This table holds calculated maximum zone-centre phonon frequency without LO shift, mean nearest-neighbour distance, minimum optical phonon frequency and density for 9 crystals of space group Cmcm. The calculations used PBEsol and were run in Quantum ESPRESSO.

```
crystal  max. phonon at Γ, no LO shift (cm⁻¹)  mean nearest-neighbour distance (Å)  min. optical phonon at Γ (cm⁻¹)  density (g/cm³)
MgSO4                                  1251.3                                1.571                           144.84             2.99
VAlO4                                   976.4                                1.738                           179.57             3.64
LiTaO3                                  884.9                                1.901                            69.00             5.62
MgGeO3                                  724.5                                1.937                           121.23             5.24
TlCuO                                   605.6                                2.154                          -109.24             8.89
Pt                                      183.1                                2.716                           -45.48            21.48
YGa                                     205.1                                2.797                            98.18             5.71
K2AuAs                                  217.6                                2.916                            44.82             5.10
LaAu                                    122.9                                3.106                            59.80            10.48
```

Where the maximum zone-centre phonon frequency without LO shift is higher, the density is mostly lower. LiTaO3 and K2AuAs go against this tendency. LiTaO3 has the higher maximum zone-centre phonon frequency without LO shift of the two (884.9 cm⁻¹ against 217.6 cm⁻¹). Yet its density is higher: 5.62 g/cm³ against 5.10 g/cm³. Pt and MgSO4 mark the two ends of the density range. The value is 21.48 g/cm³ for Pt and 2.99 g/cm³ for MgSO4. Mean density: 5.28 g/cm³ for the 5 crystals that contain oxygen, 10.69 g/cm³ for the rest. In the table below, a phonon frequency with a minus sign is imaginary. The structure is then not stable in the form given.